## Elastic constant C33, elastic constant C44 and Poisson's ratio of crystals that contain oxygen

This brief collects calculated values of elastic constant C33, elastic constant C44 and Poisson's ratio for 15 crystals that contain oxygen. All calculations were done with SevenNet-0 in SevenNet 0.13.0.

```
crystal	structure	C33 (GPa)	C44 (GPa)	Poisson's ratio
LuAl2BiO6	P4/mmm	352.77	112	0.281
Sr3Hf2TaO9	P-3m1	233.39	90	0.302
Ba2ScTaO6	P4/mmm	216.62	83	0.248
Ce2GdO3	P-3m1	224.86	79	0.341
Sr2TaFeO6	P4/mmm	218.76	71	0.264
MgMnO3	R-3	235.70	58	0.305
LuYSc2O6	R3	168.40	53	0.276
MgCuO3	R-3	192.84	48	0.343
Mg2ZrTiO6	P4/mmm	313.55	37	0.348
CaPt3PbO8	R3m	144.36	35	0.354
Ti2SiGeO8	I-4	199.30	27	0.386
MoSnPbO6	P312	70.67	26	0.337
EuNb2O6	P4/mmm	335.51	16	0.368
InCuO2	P6_3/mmc	296.34	12	0.397
Ba2InAgO4	P4/mmm	150.87	9	0.354
```

Among these crystals, InCuO2 has the highest Poisson's ratio (0.397) and Ba2ScTaO6 the lowest (0.248). Crystals with a higher elastic constant C44 tend to have a lower Poisson's ratio. For Sr3Hf2TaO9 and Sr2TaFeO6, the relation is reversed. The elastic constant C44 of Sr3Hf2TaO9 is higher (90 GPa against 71 GPa), but its Poisson's ratio is higher (0.302 against 0.264). The mean Poisson's ratio is 0.271 among the 3 crystals that contain tantalum and 0.341 among those that do not.